I ran PET-OMat-S+D3(BJ) calculations in UPET 0.3.1 for 8 hafnium-doped crystals. The table gives their substitution energy, distance to the site's neighbours and change in volume per atom.

```
crystal	crystal structure	defect	substitution energy (eV)	mean distance to neighbours (Å)	change in volume (%)
SrZrO3	Imma	Hf-doped, cell of 30 atoms	-0.470	2.083	-0.3
ZrO2	P4_2/nmc	Hf-doped, cell of 24 atoms	-0.277	2.060	-0.3
Zr2SiGeO8	I-4	Hf-doped, cell of 48 atoms	-0.319	2.200	-0.2
TaNbAsP	Pc	Hf-doped, cell of 32 atoms	-0.447	2.596	0.6
TaP	I4_1md	Hf-doped, cell of 36 atoms	-0.439	2.552	0.7
BaTiO3	R3m	Hf-doped, cell of 35 atoms	-1.396	2.043	1.4
SrTiO3	cubic perovskite	Hf-doped, cell of 35 atoms	-0.976	2.041	2.3
Ta2O5	Pbam	Hf-doped, cell of 28 atoms	0.285	2.012	10.3
```

Hf-doped Ta2O5 has the highest substitution energy in the table, at 0.285 eV. Hf-doped BaTiO3 has the lowest, at -1.396 eV. In this set, the change in volume per atom doesn't follow the substitution energy in any clear direction. Split the table by whether the crystals contain tantalum. The 3 that do average -0.200 eV in substitution energy, the others -0.688 eV. The defect energies refer to exchange of atoms with the pure elements. The defects themselves are neutral.